# Values of defect formation energy, maximum shift of a host atom and outward shift of the neighbours across copper vacancies

For 14 copper vacancies, the defect formation energy, maximum shift of a host atom and outward shift of the neighbours were calculated with r2SCAN using the unnamed plane-wave code and are given below.

\begin{tabular}{lrrrrr}
\hline
crystal & crystal structure & defect & defect formation energy (eV) & max. shift of a host atom (Å) & mean outward shift of neighbours (Å) \\
\hline
Cu5AgSn2 & Pmm2 & Cu vacancy (site 3 of 3), cell of 31 atoms & 0.09 & 0.364 & -0.01 \\
ThCu2H2 & P6/mmm & Cu vacancy, cell of 29 atoms & 0.57 & 0.291 & 0.29 \\
SrCu4As2 & R-3m & Cu vacancy (next to 4 As and 6 Cu), cell of 27 atoms & -0.05 & 0.154 & -0.07 \\
GaCu6Sn & P-6m2 & Cu vacancy (site 2 of 2), cell of 23 atoms & 0.54 & 0.142 & -0.02 \\
Cu3Se2 & P-42\_1m & Cu vacancy (8-fold site), cell of 29 atoms & 0.15 & 0.128 & 0.00 \\
Al2CuAg & P2/m & Cu vacancy, cell of 31 atoms & 0.68 & 0.112 & 0.02 \\
Al4CuPt3 & R3 & Cu vacancy, cell of 31 atoms & 0.16 & 0.110 & -0.06 \\
GaCuHg2Se4 & I-42m & Cu vacancy, cell of 31 atoms & 0.69 & 0.095 & -0.08 \\
Ba2CuHgS4 & P4/mmm & Cu vacancy, cell of 31 atoms & 0.91 & 0.088 & 0.09 \\
CuIrGeS4 & Imma & Cu vacancy, cell of 27 atoms & 1.21 & 0.079 & 0.00 \\
AlGaCu2S4 & I-4 & Cu vacancy (site 2 of 2), cell of 31 atoms & 0.92 & 0.077 & -0.06 \\
Al5Cu & P-3m1 & Cu vacancy, cell of 47 atoms & 0.59 & 0.069 & -0.03 \\
Cu3SbTe4 & I-42m & Cu vacancy (site 1 of 2), cell of 39 atoms & 0.37 & 0.053 & -0.04 \\
Ni2Cu7 & P-31m & Cu vacancy (next to 10 Cu and 2 Ni), cell of 26 atoms & 1.26 & 0.039 & -0.02 \\
\hline
\end{tabular}

At the extremes of outward shift of the neighbours lie the Cu vacancy in ThCu2H2, with 0.29 Å, and the Cu vacancy in GaCuHg2Se4, with −0.08 Å. No consistent trend connects the maximum shift of a host atom with the outward shift of the neighbours here. Defect energies are referenced to the pure elements as reservoirs for exchanged atoms, and all defects are neutral.